Listed here are 18 crystals that contain selenium together with their maximum atomic spin moments, as calculated in the unnamed code at the HSEsol level. Structural relaxation was carried out separately, with PBEsol, before these values were calculated. The mean atomic mass column is derived from the formula, not from the calculations.

| crystal | structure | mean atomic mass (u) | max. spin moment of an atom (μB) |
|---|---|---|---|
| Fe4TeSeO12 | Cmmm | 34.6 | 0.889 |
| Sr2Fe2Se2OF2 | I4/mmm | 55.4 | 3.453 |
| MnFeSeS | R3m | 55.5 | 4.106 |
| VSe | Cmcm | 65.0 | 2.357 |
| La2Co2Se2O3 | I4/mmm | 66.8 | 2.473 |
| MnSe | R-3m | 67.0 | 4.387 |
| CrNiSe2 | P-3m1 | 67.2 | 3.222 |
| MnCdSeS | R3m | 69.6 | 4.404 |
| VGaCu2Se4 | I-4 | 70.5 | 1.807 |
| NbV3Se8 | C2/m | 73.1 | 1.711 |
| Na2CeYSe4 | C2/m | 73.9 | 0.988 |
| Cr2CdSe4 | spinel | 76.0 | 2.982 |
| Pr2SeO2 | P-3m1 | 78.6 | 1.893 |
| Mn2TeSe | C222 | 79.1 | 4.250 |
| RbCeSeO | Pmm2 | 80.1 | 0.873 |
| TaVSe5 | P2/m | 89.5 | 1.322 |
| MnHgSeS | R3m | 91.6 | 3.207 |
| CsErSe4 | P4/nbm | 102.7 | 2.996 |

No clear trend links the mean atomic mass to the maximum atomic spin moment among these crystals. The 5 crystals that contain manganese have a mean maximum atomic spin moment of 4.071 μB. For the remainder the mean is 2.074 μB. The maximum atomic spin moment of Fe4TeSeO12, 0.889 μB, is close to that of RbCeSeO, 0.873 μB. Their mean atomic mass, however, is quite different, at 34.6 u and 80.1 u. In terms of maximum atomic spin moment, MnCdSeS comes top with 4.404 μB and RbCeSeO bottom with 0.873 μB.